**Table of maximum shift of a host atom and gap between filled and empty levels for a set of point defects in crystals that contain selenium**

This table brings together the maximum shift of a host atom and gap between filled and empty levels of 11 point defects in crystals that contain selenium. The numbers come from calculations with r2SCAN+D3(BJ) in VASP.

| crystal | crystal structure | defect | max. shift of a host atom (Å) | gap between filled and empty levels (eV) |
|---|---|---|---|---|
| Ga2In2Se3S | P3m1 | Se-on-S antisite, cell of 32 atoms | 0.03 | 1.1 |
| Hf2SeS3 | P3m1 | H interstitial, cell of 25 atoms | 0.11 | 0.0 |
| ZrSeS | C2/m | Zr interstitial, cell of 37 atoms | 0.13 | 0.0 |
| Mo2Se3S | P3m1 | Mo vacancy (next to 3 S and 3 Se), cell of 23 atoms | 0.13 | 0.0 |
| GaInSe2 | R3m | In-on-Ga antisite, cell of 28 atoms | 0.16 | 0.9 |
| Mo4Se7S | P3m1 | Se-on-Mo antisite (site 4 of 4), cell of 36 atoms | 0.21 | 0.0 |
| InSe | P6_3/mmc | Se vacancy, cell of 31 atoms | 0.25 | 0.6 |
| HfSeS | P3m1 | Se vacancy, cell of 26 atoms | 0.30 | 0.0 |
| Sn4SeS7 | P3m1 | S vacancy (site 2 of 7), cell of 35 atoms | 0.65 | 0.8 |
| AlSe | C2/m | Se interstitial, cell of 37 atoms | 1.15 | 2.0 |
| Sb4Te5Se | C2/m | Sb interstitial, cell of 31 atoms | 2.61 | 0.0 |

The largest maximum shift of a host atom belongs to the Sb interstitial in Sb4Te5Se and the smallest maximum shift of a host atom to the Se-on-S antisite in Ga2In2Se3S, with 2.61 Å and 0.03 Å respectively. Sorting by gap between filled and empty levels leaves the maximum shift of a host atom without a clear pattern. For the 7 entries that contain sulfur, the mean maximum shift of a host atom comes to 0.22 Å, while the remaining crystals average 1.04 Å.